**On the work function and density of states near the Fermi level of films that contain niobium**

Collected below are the work function and density of states near the Fermi level of 12 films that contain niobium, obtained from r2SCAN calculations carried out with VASP 6.6.1.

| crystal | crystal structure | film | work function (eV) | DOS within 0.2 eV of the Fermi level (states/eV per atom) |
|---|---|---|---|---|
| Nb2VCN2(001) | I4/mmm | 6.7 Å | 2.934 | 0.61 |
| HfTaNbC3(010) | Imm2 | 9.0 Å | 3.383 | 0.23 |
| NbMo3(0001) | R-3m | 4.6 Å | 3.568 | 1.12 |
| TiNb2N3(010) | Cmcm | 22.9 Å | 3.722 | 0.40 |
| TaNb4Ru5(100) | C2/m | 13.2 Å | 3.947 | 0.63 |
| NbSi2(0001) | P6_422 | 11.0 Å | 4.055 | 0.71 |
| Nb2Ni(101) | I4/mcm | 11.4 Å | 4.129 | 1.08 |
| Ta6Nb(10-10) | R-3 | 10.6 Å | 4.393 | 1.19 |
| TiNbAl6(010) | C2/m | 9.5 Å | 4.407 | 0.54 |
| Ta5NbC3N3(010) | Amm2 | 4.5 Å | 4.487 | 0.97 |
| Ta5NbN6(10-10) | P-62m | 13.5 Å | 4.641 | 0.22 |
| NbPt8(001) | I4/mmm | 7.8 Å | 5.286 | 1.02 |

Of the crystals listed, NbPt8(001) has the largest work function, at 5.286 eV, and Nb2VCN2(001) the smallest, at 2.934 eV. No clear relation between work function and density of states near the Fermi level emerges from this table. Taken together, the 3 crystals that contain carbon reach a mean work function of 3.601 eV. For the remaining crystals the mean is 4.239 eV.